**Point defects in crystals that contain aluminium: change in volume per atom and density of states near the Fermi level**

Listed here are 11 point defects in crystals that contain aluminium together with their change in volume per atom and density of states near the Fermi level, each obtained from an LAK calculation in VASP 6.6.1.

| crystal | crystal structure | defect | change in volume (%) | DOS within 0.4 eV of the Fermi level (states/eV per atom) |
|---|---|---|---|---|
| Al3Cu2 | R-3m | 25% Au | 5.640 | 0.27 |
| Ti2AlCu | P4/mmm | 25% Pb | 3.929 | 0.96 |
| AlNiCuAg | F-43m | Pb-doped, cell of 32 atoms | 3.284 | 0.41 |
| Al2Cu | I4/mcm | 25% V | 3.209 | 0.48 |
| Al4Ag | P-6m2 | Sn-doped, cell of 40 atoms | 1.875 | 0.35 |
| TaAl3 | I4/mmm | Hf-doped, cell of 36 atoms | 0.916 | 0.19 |
| Ti6Al16Ir7 | Fm-3m | Zr-doped, cell of 29 atoms | 0.846 | 0.44 |
| TaNbAl6 | C2/m | 8.33% Ge | 0.227 | 0.22 |
| ZnAl6 | R-3m | Ga-doped, cell of 28 atoms | 0.225 | 0.31 |
| Nb6AlIn | Pm-3 | 16.7% Ta | 0.046 | 1.17 |
| ScAl | CsCl type | Ta-doped, cell of 32 atoms | -0.888 | 0.48 |

Whatever the change in volume per atom, the density of states near the Fermi level varies without any evident dependence on it in this set. The density of states near the Fermi level ranges from 0.19 states/eV per atom for Hf-doped TaAl3 to 1.17 states/eV per atom for Nb6AlIn with 16.7% Ta.